**Calculated Fermi velocity and density of states near the Fermi level of crystals of space group Pmm2**

Below are the Fermi velocity and density of states near the Fermi level of 7 crystals of space group Pmm2. All values were calculated at the LDA level with GPAW. The crystal structures had been relaxed with PBEsol before these calculations.

| crystal | mean Fermi velocity (×10⁵ m/s) | DOS within 0.2 eV of the Fermi level (states/eV per atom) |
|---|---|---|
| CoCu2Ag | 2.922 | 0.89 |
| Al2SbAs | 10.455 | 0.33 |
| Ti2AuPd | 2.646 | 1.13 |
| Ti2AgPd | 2.519 | 1.18 |
| Ti2PdPt | 3.128 | 1.10 |
| Ti2CuPd | 2.504 | 1.06 |
| CrMoN2 | 3.421 | 0.62 |

There is a general tendency for the density of states near the Fermi level to be lower in crystals whose Fermi velocity is higher, with some departures. An exception is Ti2AuPd: its Fermi velocity (2.646 ×10⁵ m/s) is higher than that of Ti2CuPd (2.504 ×10⁵ m/s), yet its density of states near the Fermi level (1.13 states/eV per atom) is higher than that of Ti2CuPd (1.06 states/eV per atom). The Fermi velocity rises at every step of the series Ti2CuPd 2.504 ×10⁵ m/s, Ti2AgPd 2.519 ×10⁵ m/s, Ti2AuPd 2.646 ×10⁵ m/s, in which one element descends its group.